Distance to the site's neighbours and change in volume per atom in point defects in crystals that contain germanium

This table gives calculated values of the distance to the site's neighbours and change in volume per atom for 18 point defects in crystals that contain germanium. The calculations were carried out with PBEsol in GPAW.

| crystal | crystal structure | defect | mean distance to neighbours (Å) | change in volume (%) |
|---|---|---|---|---|
| Ge4Te2SeS | Pm | Cl-doped, cell of 32 atoms | 3.0168 | 0.2 |
| GeTe | R3m | Bi-doped, cell of 32 atoms | 2.9617 | -0.5 |
| Ge2TeS | Pm | Sb-doped, −1% biaxial strain in the (001) plane, cell of 32 atoms | 2.8329 | -0.8 |
| Ge4Te3S | Pm | 16.7% As | 2.8216 | -4.1 |
| Si3Ge9Sn4 | P3m1 | 25% In | 2.6344 | -0.3 |
| Ge5Sn3 | P3m1 | Tl-doped, cell of 32 atoms | 2.6259 | 0.1 |
| Si8Ge7C | Amm2 | 14.3% Sb | 2.5581 | 2.5 |
| Ge | diamond | 12.5% Al | 2.4722 | 1.3 |
| Ge3Sn | P-3m1 | Mn-doped, cell of 32 atoms | 2.4529 | -2.0 |
| Si5Ge | Cm | As-doped, cell of 36 atoms | 2.4417 | 0.3 |
| Si7Ge | Cm | 3.57% Al | 2.4243 | 0.8 |
| CeNi2Ge2 | I4/mmm | 25% Ga | 2.4055 | 0.6 |
| SiGeS4 | I-4 | As-doped, cell of 30 atoms | 2.3964 | 0.0 |
| GeC | P3m1 | 20% Sb | 2.3853 | 12.1 |
| SiGe | Pmma | Co-doped, −1.2% biaxial strain in the (100) plane, cell of 32 atoms | 2.2401 | 0.0 |
| Si15Ge | Amm2 | B-doped, cell of 32 atoms | 2.0705 | -3.0 |
| Si2Ge3Sn | I-4m2 | 3.7% C | 2.0447 | -2.3 |
| SiGe5N8 | F-43m | C-doped, cell of 28 atoms | 1.9772 | 1.0 |

No clear connection between the change in volume per atom and the distance to the site's neighbours can be seen among these crystals. The change in volume per atom ranges from -4.1 % for Ge4Te3S with 16.7% As to 12.1 % for GeC with 20% Sb.